Using CP2K with PBE, the ionisation energy and band gap were calculated for 10 sheets that contain tungsten. The table below shows what came out. The crystal structures used here were relaxed beforehand with a different method, PBE+D3(BJ).

| crystal | form | ionisation energy (eV) | band gap (eV) |
|---|---|---|---|
| WMoTeSe3 | 2 layers | 4.46 | 0.9 |
| WSe2 | 3 layers | 4.80 | 1.1 |
| WS2 | turned 180°, S over S | 5.34 | 1.7 |
| TaWS4 | single layer | 5.68 | 0.0 |
| W2MoS6 | single layer | 5.78 | 1.8 |
| WMo3S8 | single layer | 5.80 | 1.8 |
| WMoS4 | single layer | 5.81 | 1.8 |
| WS3 | single layer | 5.82 | 1.1 |
| WMoO4 | 5 layers | 6.33 | 0.8 |
| WO2 | 2 layers | 6.54 | 1.2 |

If we compare the ionisation energy with the band gap, no clear pattern appears. Knowing one of them here does not tell us much about the other.